Calculations with MACE-MPA-0 in MACE provided the density and mean nearest-neighbour distance for the 11 crystals of three elements in the following table.

\begin{tabular}{lrr}
\hline
crystal & density (g/cm³) & mean nearest-neighbour distance (Å) \\
\hline
HfTiN2 (C2/m) & 9.8 & 2.1617 \\
TaNb3C4 (Cmmm) & 9.3 & 2.2411 \\
ThCu2Si2 (P4/nmm) & 8.2 & 2.5492 \\
MnFe3N (Pm-3m) & 7.3 & 2.0413 \\
LiTaO3 (Pnma) & 7.2 & 1.9601 \\
Ti2SnC (P6\_3/mmc) & 6.3 & 2.3493 \\
Ta2VAl9 (Fmmm) & 6.0 & 2.6300 \\
NdCuO2 (R-3m) & 5.7 & 1.9664 \\
ScSi4Sn3 (Pm-3m) & 4.9 & 2.7977 \\
LiMgN (Pnma) & 2.4 & 2.1229 \\
Si3GeO8 (P3m1) & 2.2 & 1.6240 \\
\hline
\end{tabular}

Sorting the entries by density gives no recognizable pattern in the mean nearest-neighbour distance. Among these crystals, the largest mean nearest-neighbour distance belongs to ScSi4Sn3, at 2.7977 Å, and the smallest to Si3GeO8, at 1.6240 Å.